Computed distance to the site's neighbours and change in volume per atom of selected point defects in crystals that contain antimony

This file covers 15 point defects in crystals that contain antimony. Their distance to the site's neighbours and change in volume per atom are results of calculations with SevenNet-l3i5 in SevenNet, not measured values.

```
crystal,crystal structure,defect,mean distance to neighbours (Å),change in volume (%)
Ga4Sb3As,P-43m,"O-doped, cell of 32 atoms",2.066,-3.4
Al4SbP3,R3m,"S-doped, cell of 32 atoms",2.472,-0.1
NaFe4Sb12,Im-3,25% Ni,2.604,-0.1
SrPtSb,P-6m2,"25% Sn, +0.75% biaxial strain in the (0001) plane",2.605,-0.2
Zr3Ni3Sb4,I-43d,"Co-doped, cell of 40 atoms",2.643,-0.2
Ga3SbAs2,I-4m2,"In-doped, cell of 30 atoms",2.672,1.5
MnNi2Sb,Heusler,12.5% Li,2.687,1.1
In4SbAs3,P-43m,12.5% Cd,2.691,-0.6
Al4In4SbAs7,Pm,"Se-doped, cell of 32 atoms",2.710,0.4
Cu2Sb,P4/nmm,"Fe-doped, cell of 24 atoms",2.713,-0.3
AlIn2Sb3,I-4m2,25% Ge,2.731,-2.4
Ga2In3Sb5,R3m,16.7% Cd,2.847,-0.2
PtBiSb,R3,25% In,2.852,-1.5
GaIn2Sb3,Pm,12.5% Pb,2.976,1.4
Pa3Sb4,I-43d,16.7% Zr,3.094,-2.4
```

No systematic connection between the change in volume per atom and the distance to the site's neighbours is apparent in these data. Of the crystals listed, 4 contain arsenic. Their mean distance to the site's neighbours is 2.535 Å, against 2.748 Å for the remainder.